Calculated formation energy and net spin moment per atom of crystals of space group R-3

The table below gives the formation energy and net spin moment per atom of 13 crystals of space group R-3, as calculated with PBE in VASP. It should be understood that the mean atomic mass follows from the formula and is not a calculated result. It should be borne in mind that such calculations do not establish whether all these crystals can be made. Some of them are purely hypothetical.

| crystal | mean atomic mass (u) | formation energy (eV/atom) | net moment per atom (μB) |
|---|---|---|---|
| Y12Cr6In | 78.61 | 0.191 | 0.00 |
| FeCu5Sn6 | 90.49 | 0.015 | 0.14 |
| CoMo6Se8 | 84.43 | -0.390 | 0.17 |
| FeCo3S8 | 40.76 | -0.392 | 0.25 |
| NiMo6Se8 | 84.41 | -0.415 | 0.05 |
| Y3CdFeAu4 | 135.87 | -0.545 | 0.34 |
| Y3VAu5 | 144.72 | -0.684 | 0.29 |
| La2CoNiS6 | 58.78 | -1.140 | 0.10 |
| Na2LiOs2O6 | 48.12 | -1.270 | 0.07 |
| MnCoC2O6 | 23.39 | -1.299 | 0.20 |
| CdFe2Sb2P6O24 | 29.64 | -1.862 | 0.29 |
| TiCoO3 | 30.96 | -2.108 | 0.60 |
| ZrMnB2O6 | 26.38 | -2.524 | 0.50 |

The values of formation energy lie between -2.524 eV/atom, found for ZrMnB2O6, and 0.191 eV/atom, found for Y12Cr6In. As a rule, the formation energy and the mean atomic mass rise together in this table, although individual crystals may depart from this. The tendency does not hold for Y12Cr6In and Y3VAu5. With a formation energy of 0.191 eV/atom, Y12Cr6In lies above Y3VAu5 at -0.684 eV/atom, yet the mean atomic mass of Y12Cr6In is lower, with 78.61 u against 144.72 u. The mean formation energy is -1.813 eV/atom for the 5 crystals that contain oxygen, as against -0.420 eV/atom for the rest of the table.